Below are the density of states near the Fermi level, work function and surface energy of 13 films with (001) faces. They were calculated, not measured. The method was PBE, and the program was VASP.

| crystal | crystal structure | film | DOS within 0.2 eV of the Fermi level (states/eV per atom) | work function (eV) | surface energy (J/m²) |
|---|---|---|---|---|---|
| Tc(001) | fcc | 9.7 Å | 1.229 | 4.5 | 2.95 |
| ZrTi4N5(001) | Immm | 7.6 Å | 0.559 | 3.0 | 2.61 |
| Fe2Co2Ni(001) | C2/m | 16.4 Å | 1.049 | 4.1 | 2.55 |
| TiSi(001) | Pnma | 5.0 Å | 1.267 | 4.3 | 2.37 |
| Ta2VSi6(001) | C222 | 13.0 Å | 0.733 | 4.0 | 2.32 |
| Pt(001) | fcc | 15.9 Å | 1.984 | 5.7 | 1.87 |
| Pd(001) | fcc | 9.9 Å | 2.182 | 5.1 | 1.50 |
| TaAl12(001) | Im-3 | 3.8 Å | 0.727 | 4.2 | 1.16 |
| Ga2Co(001) | P4/mmm | 11.4 Å | 0.684 | 4.2 | 1.12 |
| LaNiBN(001) | P4/nmm | 14.9 Å | 0.553 | 2.2 | 0.83 |
| Al2Ga(001) | C2/m | 14.1 Å | 0.445 | 4.1 | 0.66 |
| LuBi(001) | rock salt | 12.4 Å | 0.132 | 4.0 | 0.46 |
| LaSe(001) | rock salt | 15.3 Å | 0.528 | 2.5 | 0.45 |

In most pairs of crystals, the one with the larger work function also has the higher density of states near the Fermi level. Compare Al2Ga(001) with ZrTi4N5(001). Al2Ga(001) has the larger work function of the two, 4.1 eV against 3.0 eV. Its density of states near the Fermi level is still lower, 0.445 states/eV per atom against 0.559 states/eV per atom. This pair is an exception. Sorted by density of states near the Fermi level, the table starts with LuBi(001) at 0.132 states/eV per atom. It ends with Pd(001) at 2.182 states/eV per atom.